The lattice parameter a and lattice parameter b shown here for 11 crystals of space group P2/m that contain selenium were not measured but calculated, with MACE-MPA-0+D3(BJ) as implemented in MACE.

```
crystal	a (Å)	b (Å)
Mo2SeS3	5.54	3.199
Mo2Se3S	5.63	3.252
TiPtSe2S2	5.60	3.524
Al4Se3S3	6.16	3.549
HfSeS	5.91	3.641
HfPtSe2S2	5.91	3.659
HfPtSe4	5.98	3.731
HfTeSe	6.46	3.798
Sc4Te3Se3	6.82	3.909
Bi4Te4SeS	7.37	4.254
Bi2Te2Se	7.45	4.302
```

The lattice parameter b was largest for Bi2Te2Se, at 4.302 Å, and smallest for Mo2SeS3, at 3.199 Å. Crystals with a larger lattice parameter b generally also had a larger lattice parameter a. This did not hold for HfPtSe2S2 and Al4Se3S3. The lattice parameter b of HfPtSe2S2, 3.659 Å, exceeded that of Al4Se3S3, 3.549 Å, but the lattice parameter a of HfPtSe2S2 was smaller, at 5.91 Å against 6.16 Å. Among the crystals in the table, 4 contain tellurium. Their mean lattice parameter b was 4.066 Å, while that of the others was 3.508 Å.